Ionisation energy, layer spacing and mean nearest-neighbour distance for a set of sheets that contain bismuth

The table lists the ionisation energy, layer spacing and mean nearest-neighbour distance of 9 sheets that contain bismuth, calculated with r2SCAN+rVV10 in VASP.

| crystal | form | ionisation energy (eV) | layer spacing (Å) | mean nearest-neighbour distance (Å) |
|---|---|---|---|---|
| Bi2S3 | 2 layers | 6.390 | 9.39 | 2.776 |
| Bi2Se2S | 2 layers | 5.933 | 9.72 | 2.872 |
| AgBiP2Se6 | 2 layers | 5.737 | 6.76 | 2.327 |
| BiSbTeSe2 | 2 layers | 5.620 | 9.94 | 2.902 |
| Ge2Bi2Se5 | 2 layers | 5.484 | 16.34 | 2.826 |
| Bi2Te3 | turned 180°, Te over a deeper Te | 5.315 | 10.66 | 3.099 |
| PbBi2Te4 | 2 layers | 5.272 | 14.33 | 3.133 |
| GeBi2Te4 | 2 layers | 5.136 | 14.01 | 3.027 |
| SnBiSbTe4 | 2 layers | 4.920 | 14.09 | 3.055 |

There is a general trend in the table. When the mean nearest-neighbour distance is larger, the ionisation energy is in most cases lower. The trend does not hold for Bi2Te3 and GeBi2Te4. Although Bi2Te3 has the larger mean nearest-neighbour distance, 3.099 Å compared with 3.027 Å, its ionisation energy of 5.315 eV is higher than that of GeBi2Te4, 5.136 eV.